We consider 12 crystals with the fluorite structure. Their minimum optical phonon frequency, lattice parameter a and maximum zone-centre phonon frequency without LO shift were computed in CP2K at the PBE level and are listed below. Unlike the other columns, the mean atomic mass requires no calculation. The formula determines it.

| crystal | min. optical phonon at Γ (cm⁻¹) | a (Å) | mean atomic mass (u) | max. phonon at Γ, no LO shift (cm⁻¹) |
|---|---|---|---|---|
| CeO2 | 285.83 | 5.478 | 57.37 | 396.60 |
| CaF2 | 241.04 | 5.545 | 26.02 | 307.42 |
| LuH2 | 957.85 | 5.013 | 59.00 | 1178.19 |
| TiAl2 | 232.17 | 6.210 | 33.94 | 316.33 |
| CoSi2 | 324.17 | 5.360 | 38.37 | 330.56 |
| ZrS2 | 140.71 | 6.275 | 51.78 | 261.33 |
| PtSn2 | 119.93 | 6.590 | 144.17 | 135.57 |
| NiSi2 | 300.85 | 5.435 | 38.29 | 316.25 |
| NiCu2 | 174.14 | 5.502 | 61.93 | 253.14 |
| CaH2 | 598.35 | 5.373 | 14.03 | 941.03 |
| ZrSe2 | 117.56 | 6.614 | 83.06 | 150.31 |
| SrH2 | 597.72 | 5.879 | 29.88 | 844.00 |

Of all entries, LuH2 has the highest minimum optical phonon frequency (957.85 cm⁻¹). At the other end stands ZrSe2, with 117.56 cm⁻¹. On the whole, the minimum optical phonon frequency is higher where the maximum zone-centre phonon frequency without LO shift is higher. This is a tendency, not a law.

CeO2 is an exception. Its maximum zone-centre phonon frequency without LO shift is higher than that of CoSi2 (396.60 cm⁻¹ against 330.56 cm⁻¹). Yet its minimum optical phonon frequency, 285.83 cm⁻¹, is lower than that of CoSi2, 324.17 cm⁻¹. The 3 crystals that contain hydrogen have a mean minimum optical phonon frequency of 717.97 cm⁻¹. For the others, the mean is 215.16 cm⁻¹.